The table lists the ionisation energy, minimum direct gap and electron affinity of 11 films with (111) faces, calculated with PBE0@PBE in GPAW. Structures were not relaxed with the method used here but earlier, with PBEsol.

| crystal | crystal structure | film | ionisation energy (eV) | minimum direct gap (eV) | electron affinity (eV) |
|---|---|---|---|---|---|
| Mg2Ge(111) | – | 11 Å, Mg at the surface | 3.9 | 1.920 | 2.3 |
| C(111) | diamond | 14.4 Å, H-capped | 4.4 | 3.934 | 0.5 |
| Ca2OsH6(111) | Fm-3m | 4.1 Å | 5.0 | 4.440 | 0.6 |
| Si(111) | diamond | 15.7 Å, H-capped | 5.4 | 3.050 | 3.3 |
| Mg4Be2Ge3(111) | – | 11 Å, Be at the surface | 5.4 | 1.700 | 4.0 |
| Si3H(111) | – | 9 Å, H-capped, H at the surface | 5.5 | 3.156 | 3.2 |
| Li2Se(111) | antifluorite | 3.4 Å | 5.7 | 4.615 | 1.1 |
| Si3Br(111) | – | 9 Å, H-capped, Br at the surface | 6.0 | 2.896 | 3.9 |
| Si3Cl(111) | – | 9 Å, H-capped, Cl at the surface | 6.4 | 2.904 | 4.2 |
| Si3F(111) | – | 9 Å, H-capped, F at the surface | 7.2 | 2.712 | 5.1 |
| SrF2(111) | fluorite | 10.0 Å | 9.9 | 9.234 | 0.7 |

On the whole, the minimum direct gap is smaller where the electron affinity is larger. Si3Cl(111) goes against this tendency. Its electron affinity is larger than that of Mg2Ge(111) (4.2 eV against 2.3 eV), yet its minimum direct gap, 2.904 eV, is larger than the 1.920 eV of Mg2Ge(111).